The table below lists the volume per atom and effective hole mass of 9 crystals of space group Cm, all calculated with r2SCAN+D3(BJ) in VASP.

| crystal | volume per atom (Å³) | hole mass (mₑ) |
|---|---|---|
| Mo4TeSe7 | 21.1 | 0.999 |
| Al2Ga4Se3S3 | 23.1 | 0.482 |
| Bi2Sb4Te8Se | 32.8 | 0.154 |
| AlGa2Tl3TeSe5 | 28.6 | 0.192 |
| GaIn5Se6 | 28.7 | 0.230 |
| Al5In3Se8 | 26.5 | 0.410 |
| W3SeS5 | 18.4 | 0.673 |
| ZrHfSe2S2 | 23.9 | 0.336 |
| BiSbTe2Se | 31.9 | 0.248 |

In general, a larger effective hole mass goes along with a smaller volume per atom in this set. The tendency does not hold for every pair. BiSbTe2Se has the larger effective hole mass (0.248 mₑ against 0.192 mₑ for AlGa2Tl3TeSe5), yet its volume per atom of 31.9 Å³ is larger than that of AlGa2Tl3TeSe5, at 28.6 Å³. Among the entries, Mo4TeSe7 has the largest effective hole mass at 0.999 mₑ, while Bi2Sb4Te8Se has the smallest, at 0.154 mₑ.